**Table: formation energy, density and net spin moment per atom of crystals of space group P-3m1**

We look at 7 crystals of space group P-3m1. Their formation energy, density and net spin moment per atom were calculated with PBE+D3(BJ). The code was VASP 6.6.1. Unlike the other columns, the mean atomic mass is not computed. The formula gives it.

| crystal | formation energy (eV/atom) | density (g/cm³) | net moment per atom (μB) | mean atomic mass (u) |
|---|---|---|---|---|
| ZrVO4 | -2.5988 | 4.51 | 0.2 | 34 |
| TiAl2PbO6 | -2.4226 | 5.93 | 0.0 | 41 |
| Al2CuSiO6 | -2.1621 | 3.93 | 0.1 | 24 |
| ZrVS4 | -1.2304 | 3.94 | 0.2 | 45 |
| HfVSe4 | -0.9556 | 7.01 | 0.2 | 91 |
| TiReS4 | -0.8296 | 5.65 | 0.1 | 60 |
| NbReS4 | -0.7797 | 6.27 | 0.1 | 68 |

The density ranges from 3.93 g/cm³ for Al2CuSiO6 to 7.01 g/cm³ for HfVSe4. Crystals with a higher density mostly have a higher mean atomic mass as well. ZrVO4 and ZrVS4 are one exception. The density of ZrVO4 is higher (4.51 g/cm³ against 3.94 g/cm³). But its mean atomic mass is lower (34 u against 45 u). ZrVS4 has the heavier atoms, yet it is the less dense of the two. Its atoms simply need more room, with 18.99 Å³ each against 12.66 Å³ in ZrVO4. Since density is mean atomic mass over volume per atom, nothing else is needed to explain it.